Calculated minimum direct gap, electron affinity and ionisation energy for films with (010) faces that contain sulfur

Below are the minimum direct gap, electron affinity and ionisation energy for 14 films with (010) faces that contain sulfur. All values are my own calculations, done with r2SCAN in VASP. The structures were relaxed beforehand with PBEsol, not with the method used here.

<table>
<tr><th>crystal</th><th>crystal structure</th><th>film</th><th>minimum direct gap (eV)</th><th>electron affinity (eV)</th><th>ionisation energy (eV)</th></tr>
<tr><td>ZrHfSO3(010)</td><td>–</td><td>10 Å, S at the surface</td><td>2.744</td><td>4.6</td><td>7.3</td></tr>
<tr><td>BaCSNCl(010)</td><td>P2_1/m</td><td>4.6 Å</td><td>4.608</td><td>2.1</td><td>6.7</td></tr>
<tr><td>LiGaS2(010)</td><td>Pna2_1</td><td>15.8 Å</td><td>3.432</td><td>3.2</td><td>6.7</td></tr>
<tr><td>Ca2ZrSnS6(010)</td><td>P2_1/c</td><td>14.0 Å</td><td>1.230</td><td>5.2</td><td>6.3</td></tr>
<tr><td>Cd3Se2S(010)</td><td>Imm2</td><td>6.4 Å</td><td>2.027</td><td>3.9</td><td>6.0</td></tr>
<tr><td>Al3GaS6(010)</td><td>Cm</td><td>3.6 Å</td><td>2.069</td><td>3.8</td><td>5.8</td></tr>
<tr><td>As2Te2S(010)</td><td>Cm</td><td>3.9 Å</td><td>1.533</td><td>4.1</td><td>5.5</td></tr>
<tr><td>Au2S3(010)</td><td>Fdd2</td><td>10.6 Å</td><td>0.490</td><td>4.9</td><td>5.4</td></tr>
<tr><td>MgCd3S4(010)</td><td>P2_1/m</td><td>9.5 Å</td><td>0.479</td><td>4.7</td><td>5.0</td></tr>
<tr><td>CuAgS(010)</td><td>Cmcm</td><td>13.5 Å</td><td>0.918</td><td>4.5</td><td>4.9</td></tr>
<tr><td>Pb4Te2SeS(010)</td><td>C2/m</td><td>4.4 Å</td><td>1.686</td><td>3.3</td><td>4.9</td></tr>
<tr><td>NaBiS2(010)</td><td>Fdd2</td><td>8.7 Å</td><td>1.139</td><td>3.8</td><td>4.9</td></tr>
<tr><td>Ge4Te2SeS(010)</td><td>Cm</td><td>10.0 Å</td><td>0.878</td><td>4.1</td><td>4.8</td></tr>
<tr><td>BaSnS2(010)</td><td>P2_1/c</td><td>12.0 Å</td><td>2.180</td><td>1.8</td><td>3.8</td></tr>
</table>

I get the largest minimum direct gap for BaCSNCl(010), at 4.608 eV, and the smallest minimum direct gap for MgCd3S4(010), at 0.479 eV. On the whole, the electron affinity is smaller where the minimum direct gap is larger. An exception is ZrHfSO3(010): its minimum direct gap is larger than that of NaBiS2(010) (2.744 eV against 1.139 eV), yet its electron affinity is larger (4.6 eV against 3.8 eV). Likewise, Ca2ZrSnS6(010) does not follow the trend when set against Ge4Te2SeS(010): with 1.230 eV its minimum direct gap is larger than the 0.878 eV of Ge4Te2SeS(010), and still its electron affinity is larger (5.2 eV vs. 4.1 eV).